# Crystals that contain beryllium: density, band gap and effective hole mass

Below are 10 crystals that contain beryllium with their density, band gap and effective hole mass. All values were calculated with LDA using SIESTA. Measured band gaps are usually larger than those calculated with LDA. Whether each of these crystals can be made is not shown by such calculations. Some of them exist only on paper.

```
crystal	structure	density (g/cm³)	band gap (eV)	hole mass (mₑ)
BeAlGaO4	P2_1/m	3.8	3.63	2.563
Mg2ZnBeTe4	R3m	4.6	1.92	0.348
ZnBeS2	P-6m2	3.4	1.80	0.488
Be2PI	P3m1	3.8	1.36	0.502
Be2AsI	P3m1	4.5	1.30	0.424
BeCd2Se3	P3m1	5.6	1.00	0.237
BeCd2HgTe4	Pmm2	6.5	0.72	0.162
BeHgS2	P3m1	6.2	0.65	0.312
Be2SbI	P3m1	4.7	0.64	0.376
Li2Be2SiS	P4mm	2.0	0.52	0.564
```

The tendency is clear but not strict: a higher density usually means a smaller effective hole mass. The tendency fails for BeAlGaO4 and ZnBeS2. Although BeAlGaO4 has the higher density (3.8 g/cm³ against 3.4 g/cm³), its effective hole mass is larger (2.563 mₑ against 0.488 mₑ).